## Volume per atom, effective hole mass, density and minimum direct gap for a set of crystals that contain tin

Below are calculated values of the volume per atom, effective hole mass, density and minimum direct gap for 11 crystals that contain tin. The method is r2SCAN+rVV10, and the program is VASP 6.6.1.

<table>
<tr><th>crystal</th><th>volume per atom (Å³)</th><th>hole mass (mₑ)</th><th>density (g/cm³)</th><th>minimum direct gap (eV)</th></tr>
<tr><td>MgSn5S6 (P4mm)</td><td>24.98</td><td>0.576</td><td>4.488</td><td>0.678</td></tr>
<tr><td>SnS (Pnma)</td><td>24.66</td><td>0.378</td><td>5.076</td><td>1.277</td></tr>
<tr><td>Ge5Sn3Se8 (P1)</td><td>25.10</td><td>0.394</td><td>5.587</td><td>1.075</td></tr>
<tr><td>Hf2GeSnO8 (Immm)</td><td>11.51</td><td>1.626</td><td>8.129</td><td>2.708</td></tr>
<tr><td>PtSnS4 (P3m1)</td><td>21.16</td><td>1.223</td><td>5.782</td><td>1.752</td></tr>
<tr><td>Sn8TeS7 (Cm)</td><td>25.94</td><td>0.553</td><td>5.208</td><td>1.066</td></tr>
<tr><td>PtSn3SeS7 (P3m1)</td><td>22.46</td><td>0.590</td><td>5.265</td><td>1.518</td></tr>
<tr><td>Si11Sn (C2)</td><td>21.01</td><td>0.211</td><td>2.816</td><td>0.782</td></tr>
<tr><td>Sn4TeSe3 (Pm)</td><td>28.46</td><td>0.329</td><td>6.123</td><td>0.986</td></tr>
<tr><td>TiSnPb2O6 (P4/mmm)</td><td>12.71</td><td>0.499</td><td>8.845</td><td>2.166</td></tr>
<tr><td>GeSnO3 (C2/m)</td><td>13.49</td><td>0.404</td><td>5.890</td><td>1.177</td></tr>
</table>

At the top of the range in density stands TiSnPb2O6, with 8.845 g/cm³. At the bottom stands Si11Sn, with 2.816 g/cm³. Crystals with a larger minimum direct gap mostly have a higher density as well. There are exceptions. SnS does not fit the pattern when set beside Sn4TeSe3. Its minimum direct gap is larger (1.277 eV against 0.986 eV). Its density is lower (5.076 g/cm³ against 6.123 g/cm³). PtSn3SeS7 is another exception. Its minimum direct gap is larger than that of GeSnO3, at 1.518 eV against 1.177 eV. Yet its density is lower, at 5.265 g/cm³ against 5.890 g/cm³. The 3 crystals that contain oxygen have a mean density of 7.621 g/cm³. For the others, the mean is 5.043 g/cm³.